## Tabulated substitution energy, change in volume per atom and distance to the site's neighbours for aluminium-doped crystals

Collected below are the substitution energy, change in volume per atom and distance to the site's neighbours of 10 aluminium-doped crystals, obtained from PBEsol calculations carried out with GPAW.

```
crystal     crystal structure                                                                  defect  substitution energy (eV)  change in volume (%)  mean distance to neighbours (Å)
ZnCu2GeSe4                I-4                                              Al-doped, cell of 32 atoms                     0.019                   1.0                            2.429
SiC                      P3m1                                              Al-doped, cell of 40 atoms                     1.746                   0.8                            1.980
SiGe                       Cm                                              Al-doped, cell of 36 atoms                     0.586                   0.6                            2.442
SiGe2                    P3m1    Al-doped, +4.5% biaxial strain in the (0001) plane, cell of 24 atoms                     0.318                   0.4                            2.502
Si3Ge                    Amm2  Al-doped, +0.75% biaxial strain in the (11-20) plane, cell of 32 atoms                     0.656                  -0.1                            2.428
WGe2                   I4/mmm                                              Al-doped, cell of 27 atoms                    -0.467                  -0.2                            2.713
Ga2InAs3                 Pmm2                                              Al-doped, cell of 24 atoms                    -0.234                  -0.3                            2.470
CdSnSe2                P4/mmm                                              Al-doped, cell of 32 atoms                    -0.035                  -0.3                            2.681
GeTe                      R3m                                              Al-doped, cell of 32 atoms                    -0.086                  -1.0                            2.825
SiSnC                    P3m1                                              Al-doped, cell of 24 atoms                    -1.259                  -2.5                            2.078
```

A higher substitution energy generally goes along with a larger change in volume per atom in this table. A comparison of Al-doped Si3Ge with Al-doped ZnCu2GeSe4 runs the other way. With 0.656 eV against 0.019 eV, the substitution energy of Al-doped Si3Ge is higher, while its change in volume per atom, -0.1 % against 1.0 %, is smaller. At the upper end of the change in volume per atom values stands Al-doped ZnCu2GeSe4 with 1.0 %. The lower end is held by Al-doped SiSnC, with -2.5 %. The defects are neutral, and their energies refer to atoms exchanged with the pure elements.